The ionisation energy and electron affinity of sheets that contain tellurium from calculation

The calculations used PBE as implemented in VASP 6.6.1. They were carried out for 16 sheets that contain tellurium. The table gives the resulting ionisation energy and electron affinity. The crystal structures had been relaxed with PBEsol before these calculations.

| crystal | ionisation energy (eV) | electron affinity (eV) |
|---|---|---|
| WTeSe | 4.79 | 3.36 |
| W2MoTe6 | 4.74 | 3.56 |
| WMoTe4 | 4.77 | 3.59 |
| GeSnSb4Te8 | 4.61 | 4.11 |
| ScSnSbTe4 | 5.04 | 4.17 |
| WGeTe3 | 4.31 | 4.18 |
| SnBiSbTe4 | 4.89 | 4.22 |
| GeSnSb4Te6Se2 | 4.80 | 4.26 |
| CrGeTe3 | 4.80 | 4.61 |
| BiSbTeSe2 | 5.57 | 4.66 |
| BiSbTeSeS | 5.73 | 4.70 |
| Bi2Sb2Te2SeS3 | 5.84 | 4.75 |
| Bi3Sb3Te2Se3S4 | 5.53 | 4.77 |
| BiSbTeS2 | 5.98 | 4.78 |
| Zr4TeSeS6 | 5.47 | 5.17 |
| Zr8TeSe3S12 | 5.71 | 5.22 |

No crystal in the table exceeds the electron affinity of Zr8TeSe3S12, which is 5.22 eV. None falls below that of WTeSe, which is 3.36 eV. Crystals with a larger electron affinity mostly have a higher ionisation energy as well. An exception appears with WGeTe3 and WTeSe. With 4.18 eV, WGeTe3 has the larger electron affinity, while WTeSe has 3.36 eV. The ionisation energy of WGeTe3, 4.31 eV, is lower than the 4.79 eV of WTeSe. The mean electron affinity is 3.67 eV for the 4 crystals that contain tungsten. For the rest it is 4.62 eV.